**A table of band gap and mean nearest-neighbour distance for crystals that contain lithium**

Using GPAW 26.7.0 with RPBE, the band gap and mean nearest-neighbour distance of 18 crystals that contain lithium were calculated, and they are listed in the following table.

| crystal | structure | band gap (eV) | mean nearest-neighbour distance (Å) |
|---|---|---|---|
| LiNbO3 | R3c | 3.61 | 1.929 |
| Li2TaNbO6 | R3 | 3.52 | 1.951 |
| LiNbO3 | Cmcm | 3.48 | 1.926 |
| LiNbO3 | P4/mbm | 1.75 | 2.073 |
| LiZnP | half-Heusler | 1.42 | 2.521 |
| Li3P | P6_3/mmc | 0.84 | 2.514 |
| Li4Zn4As3P | P-43m | 0.69 | 2.570 |
| Li3Sb | P6_3/mmc | 0.61 | 2.736 |
| LiZnAs | half-Heusler | 0.48 | 2.617 |
| Li3Bi | Fm-3m | 0.38 | 2.948 |
| LiAg2 | P-3m1 | 0.00 | 2.821 |
| Li3Al2 | R-3m | 0.00 | 2.760 |
| LiAl3 | I4/mmm | 0.00 | 2.875 |
| LiSi2 | CdI2 type | 0.00 | 2.531 |
| LiPt7 | Fm-3m | 0.00 | 2.793 |
| LiAl2 | fluorite | 0.00 | 2.618 |
| LiAl | Fd-3m | 0.00 | 2.780 |
| SrLi2HfGe2 | P-62m | 0.00 | 2.796 |

- The band gap and the mean nearest-neighbour distance tend to move in opposite directions: a larger band gap usually goes with a smaller mean nearest-neighbour distance.
- An exception is Li3Bi, whose band gap of 0.38 eV is larger than that of Li3Al2 (0.00 eV), while its mean nearest-neighbour distance, 2.948 Å, is larger than that of Li3Al2, 2.760 Å.
- Likewise, Li3Sb has a larger band gap than LiSi2 (0.61 eV and 0.00 eV), while its mean nearest-neighbour distance is larger, with 2.736 Å compared with 2.531 Å.

Compared with measurements, band gaps from RPBE are usually too small.